**Density, minimum optical phonon frequency and mean nearest-neighbour distance of crystals of space group P2_1/m that contain silver**

The following table gives the density, minimum optical phonon frequency and mean nearest-neighbour distance of 6 crystals of space group P2_1/m that contain silver, as calculated with PBEsol in the unnamed code.

```json
[
  {"crystal": "AgMo", "density (g/cm³)": 10.58, "min. optical phonon at Γ (cm⁻¹)": 98.14, "mean nearest-neighbour distance (Å)": 2.6310},
  {"crystal": "CuAg2Sn", "density (g/cm³)": 9.85, "min. optical phonon at Γ (cm⁻¹)": 70.39, "mean nearest-neighbour distance (Å)": 2.7396},
  {"crystal": "NiCu2Ag", "density (g/cm³)": 9.74, "min. optical phonon at Γ (cm⁻¹)": 70.77, "mean nearest-neighbour distance (Å)": 2.5056},
  {"crystal": "ZrInAgTe3", "density (g/cm³)": 6.89, "min. optical phonon at Γ (cm⁻¹)": 32.36, "mean nearest-neighbour distance (Å)": 2.8869},
  {"crystal": "SrAgBiSe3", "density (g/cm³)": 6.71, "min. optical phonon at Γ (cm⁻¹)": 32.38, "mean nearest-neighbour distance (Å)": 2.8318},
  {"crystal": "Ag2CO3", "density (g/cm³)": 6.18, "min. optical phonon at Γ (cm⁻¹)": 17.29, "mean nearest-neighbour distance (Å)": 1.5867}
]
```

In most cases, a higher minimum optical phonon frequency was accompanied by a higher density. A comparison of NiCu2Ag and CuAg2Sn gave a contrary result: NiCu2Ag had a higher minimum optical phonon frequency (70.77 cm⁻¹, against 70.39 cm⁻¹ for CuAg2Sn), but its density was lower (9.74 g/cm³, against 9.85 g/cm³).